Calculated values of minimum direct gaps follow for 12 crystals that contain oxygen. Method: PBE. Program: GPAW. The structures used here were relaxed in advance at the PBEsol level. The column of mean atomic mass needs no calculation, only the formula.

```json
[
  {"crystal": "BaPbO2", "structure": "Pma2", "minimum direct gap (eV)": 1.78, "mean atomic mass (u)": 94.13},
  {"crystal": "SiTeO4", "structure": "Cmmm", "minimum direct gap (eV)": 0.87, "mean atomic mass (u)": 36.61},
  {"crystal": "Li8TiO6", "structure": "R-3", "minimum direct gap (eV)": 3.50, "mean atomic mass (u)": 13.29},
  {"crystal": "LiSbSO", "structure": "R3m", "minimum direct gap (eV)": 2.03, "mean atomic mass (u)": 44.19},
  {"crystal": "ScNbPb2O6", "structure": "Amm2", "minimum direct gap (eV)": 2.68, "mean atomic mass (u)": 64.83},
  {"crystal": "Al2O3", "structure": "C2/m", "minimum direct gap (eV)": 4.97, "mean atomic mass (u)": 20.39},
  {"crystal": "Sr2ZrSnO6", "structure": "Fm-3m", "minimum direct gap (eV)": 4.28, "mean atomic mass (u)": 48.12},
  {"crystal": "Ti2AlAuO6", "structure": "Pmm2", "minimum direct gap (eV)": 1.42, "mean atomic mass (u)": 41.57},
  {"crystal": "Y3Sc2In3O12", "structure": "R3", "minimum direct gap (eV)": 3.19, "mean atomic mass (u)": 44.65},
  {"crystal": "BaTi2SnO6", "structure": "Fm-3m", "minimum direct gap (eV)": 1.62, "mean atomic mass (u)": 44.78},
  {"crystal": "Sr2PtSeO6", "structure": "C2/m", "minimum direct gap (eV)": 2.29, "mean atomic mass (u)": 54.53},
  {"crystal": "SrTi2PbO6", "structure": "I-42m", "minimum direct gap (eV)": 2.04, "mean atomic mass (u)": 48.65}
]
```

At the top of the range in minimum direct gap stands Al2O3, with 4.97 eV. At the bottom stands SiTeO4, with 0.87 eV. No clear pattern links the minimum direct gap to the mean atomic mass among these crystals.